The band gap, ionisation energy, mean nearest-neighbour distance and surface energy below were calculated for 11 films that contain scandium with r2SCAN, using VASP.

```
crystal         crystal structure   film  band gap (eV)  ionisation energy (eV)  mean nearest-neighbour distance (Å)  surface energy (J/m²)
Sc2GeTe4(100)               I-4m2  8.7 Å            0.7                   4.850                                 2.80                  0.301
MgScGa(110)          half-Heusler  9.0 Å            0.3                   3.996                                 2.75                  1.148
YSc2InN4(100)              I4/mmm  7.0 Å            1.4                   3.778                                 2.27                  1.122
YScInN3(010)                 Imm2  4.7 Å            1.8                   3.901                                 2.25                  1.017
Sc3In2N5(010)                Immm  9.1 Å            1.7                   4.079                                 2.24                  1.143
Sc3InN4(100)               I4/mmm  4.5 Å            1.6                   4.034                                 2.17                  1.174
YSc4N5(100)                  I4/m  7.2 Å            1.1                   3.625                                 2.11                  1.718
ScTaO4(001)                  P2_1  5.1 Å            3.6                   4.688                                 1.97                  1.917
LaScAl2O6(100)               Imm2  8.0 Å            3.7                   6.465                                 1.94                  1.760
LiScO2(001)              P4_12_12  9.9 Å            3.9                   5.227                                 1.93                  1.348
ScNbO4(001)                  P2/c  5.1 Å            3.2                   7.109                                 1.89                  1.270
```

The largest mean nearest-neighbour distance belongs to Sc2GeTe4(100) (2.80 Å), the smallest to ScNbO4(001) (1.89 Å). Crystals with a larger mean nearest-neighbour distance mostly have a smaller band gap. Against this tendency, the mean nearest-neighbour distance of YScInN3(010) exceeds that of YSc4N5(100) (2.25 Å against 2.11 Å), while its band gap is larger: 1.8 eV against 1.1 eV. LaScAl2O6(100) and ScNbO4(001) are another exception. LaScAl2O6(100) has the larger mean nearest-neighbour distance (1.94 Å against 1.89 Å), yet its band gap is larger than that of ScNbO4(001) (3.7 eV against 3.2 eV).